Table of net spin moment per atom and Fermi velocity for crystals that contain nickel

Calculations with LDA in VASP give the net spin moment per atom and Fermi velocity listed below for 6 crystals that contain nickel. Prior to the calculations, each crystal structure had been relaxed with PBEsol. The mean atomic mass is not a result of the calculations, but follows directly from the formula.

\begin{tabular}{lrrrr}
\hline
crystal & structure & net moment per atom (μB) & mean Fermi velocity (×10⁵ m/s) & mean atomic mass (u) \\
\hline
CoNiPt2 & Pmmm & 0.75 & 3.0 & 126.95 \\
FeCoNiPt & P2/m & 1.32 & 3.1 & 92.14 \\
Fe2NiPt & Pmmm & 1.55 & 3.4 & 91.37 \\
MnFeNi2 & I-4m2 & 0.33 & 2.1 & 57.04 \\
Mn2CoNi & P4/mmm & 2.08 & 2.4 & 56.88 \\
AlCoNiCu & I-4m2 & 0.16 & 1.8 & 52.04 \\
\hline
\end{tabular}

The table shows a tendency for the net spin moment per atom to be larger in crystals whose Fermi velocity is higher. An exception is found in FeCoNiPt and Mn2CoNi: although the Fermi velocity of FeCoNiPt is higher (3.1 ×10⁵ m/s against 2.4 ×10⁵ m/s), its net spin moment per atom is smaller than that of Mn2CoNi (1.32 μB against 2.08 μB). The net spin moment per atom ranges from 0.16 μB for AlCoNiCu to 2.08 μB for Mn2CoNi.